## Table of mean nearest-neighbour distance and band gap for crystals of space group I-4m2 that contain oxygen

Listed here are 15 crystals of space group I-4m2 that contain oxygen together with their mean nearest-neighbour distance and band gap, which were obtained from r2SCAN calculations in the unnamed plane-wave code. As for the mean atomic mass, it is fixed by the formula and does not depend on the calculations.

| crystal | mean nearest-neighbour distance (Å) | mean atomic mass (u) | band gap (eV) |
|---|---|---|---|
| TiSiO4 | 1.79 | 23 | 2.444 |
| NbWO4 | 1.99 | 57 | 0.000 |
| LiLaNb2O7 | 2.01 | 40 | 2.071 |
| Ta2Bi3N3O4 | 2.16 | 91 | 0.000 |
| Zr2SiGeO8 | 1.76 | 34 | 5.237 |
| La3Ta2N3O4 | 2.17 | 74 | 0.000 |
| SiGeSn2O8 | 1.75 | 39 | 2.517 |
| Ti2SiGeO8 | 1.73 | 27 | 3.096 |
| Hf2SiGeO8 | 1.75 | 49 | 5.688 |
| TaGaO4 | 1.97 | 52 | 2.962 |
| ZrTiO4 | 1.98 | 34 | 2.616 |
| Sc3Ta2N3O4 | 2.03 | 50 | 0.000 |
| SrCu4PbO4 | 1.96 | 61 | 1.581 |
| La3Ge2N3O4 | 2.14 | 56 | 0.930 |
| NbRuO4 | 2.00 | 43 | 0.000 |

Going down the group of the exchanged element, the band gap grows with every step (Ti2SiGeO8 3.096 eV, Zr2SiGeO8 5.237 eV, Hf2SiGeO8 5.688 eV). In most cases, a larger band gap goes together with a smaller mean nearest-neighbour distance.

This does not hold for La3Ge2N3O4 compared with NbWO4. With a larger band gap, 0.930 eV versus 0.000 eV, La3Ge2N3O4 nonetheless has a larger mean nearest-neighbour distance, 2.14 Å versus 1.99 Å. A further counterexample is given by TaGaO4 relative to TiSiO4. Here the larger band gap belongs to TaGaO4 (2.962 eV vs. 2.444 eV), and yet TaGaO4 has a larger mean nearest-neighbour distance, 1.97 Å as opposed to 1.79 Å. Splitting the table into the 5 crystals that contain silicon and the rest gives mean values of band gap of 3.796 eV and 1.016 eV, respectively.